For 13 crystals of space group R3m, the table gives the formation energy, volume per atom and minimum direct gap as calculated with revPBE in SIESTA. The mean atomic mass requires no calculation beyond the formula.

```
crystal      formation energy (eV/atom)  volume per atom (Å³)  mean atomic mass (u)  minimum direct gap (eV)
HfSi3O8                           -2.69                  20.4                  32.6                    4.850
Al6GaP7                           -0.62                  21.3                  32.0                    2.212
ZrSi3O8                           -2.68                  20.6                  25.3                    4.890
LaCuNCl                           -1.09                  24.5                  63.0                    2.317
Si3SnO8                           -2.08                  20.3                  27.6                    2.715
LaCuSbCl                          -0.65                  39.8                  89.9                    1.614
LaCuPCl                           -0.93                  33.5                  67.2                    2.105
TiSi3O8                           -2.66                  19.3                  21.7                    4.226
LaCuAsCl                          -0.86                  35.6                  78.2                    2.018
Cd5Te2Se2S                        -0.52                  32.0                 100.7                    0.192
Si3GeO8                           -2.20                  18.7                  23.7                    4.431
Zn5Te2Se2S                        -0.58                  25.9                  77.2                    0.606
Al3Ga2As3P2                       -0.48                  23.2                  50.7                    1.038
```

Crystals with a higher mean atomic mass mostly have a larger volume per atom as well. Cd5Te2Se2S and LaCuAsCl run against this tendency. Cd5Te2Se2S has the higher mean atomic mass, 100.7 u against 78.2 u, but its volume per atom, 32.0 Å³, is smaller than the 35.6 Å³ of LaCuAsCl.